This table gives calculated mean nearest-neighbour distance, formation energy and density for 18 crystals that contain tungsten. The method is PBE+D3(BJ), and the calculations were done in VASP.

\begin{tabular}{lrrrr}
\hline
crystal & structure & mean nearest-neighbour distance (Å) & formation energy (eV/atom) & density (g/cm³) \\
\hline
WS3 & P-42\_1m & 2.18 & -0.225 & 3.87 \\
W4TeSe7 & Cm & 2.55 & -0.485 & 9.58 \\
W2SeS3 & P-3m1 & 2.43 & -0.841 & 8.34 \\
NbWMo2Se8 & P-6m2 & 2.55 & -0.682 & 7.57 \\
ReW3Se2S6 & P3m1 & 2.43 & -0.696 & 8.38 \\
WMoSe4 & Pmn2\_1 & 2.54 & -0.507 & 8.13 \\
NbWS4 & Cm & 2.42 & -1.055 & 6.31 \\
WSe3 & P4/nmm & 2.35 & 0.283 & 5.31 \\
W3MoSe2S6 & Cm & 2.42 & -0.866 & 7.70 \\
TaWMo2Se8 & Cm & 2.54 & -0.673 & 8.19 \\
ReWSeS3 & Cm & 2.41 & -0.580 & 8.52 \\
VW3Se7S & P3m1 & 2.50 & -0.634 & 8.48 \\
HfTaW2S8 & P-6m2 & 2.45 & -1.083 & 7.30 \\
TaWSe4 & P-6m2 & 2.57 & -0.667 & 9.15 \\
W3SnSe7S & P3m1 & 2.59 & -0.412 & 8.42 \\
WMo3Se2S6 & Cm & 2.42 & -0.907 & 6.34 \\
WS3 & P4/mbm & 2.17 & -0.200 & 3.41 \\
ReW2MoS8 & P3m1 & 2.40 & -0.815 & 7.28 \\
\hline
\end{tabular}

- At one end of the density column stands W4TeSe7 with 9.58 g/cm³. At the other end stands WS3 (P4/mbm) with 3.41 g/cm³.
- In most pairs of crystals, the one with the higher density also has the larger mean nearest-neighbour distance.
- ReWSeS3 and NbWMo2Se8 go against this. Although ReWSeS3 has the higher density of the two (8.52 g/cm³ and 7.57 g/cm³), its mean nearest-neighbour distance of 2.41 Å is smaller than the 2.55 Å of NbWMo2Se8.
- Splitting the table helps here. The 13 crystals that contain selenium have a mean density of 8.01 g/cm³, the others one of 5.63 g/cm³.

These results say nothing about whether each crystal can actually be made. Some are known only from calculations.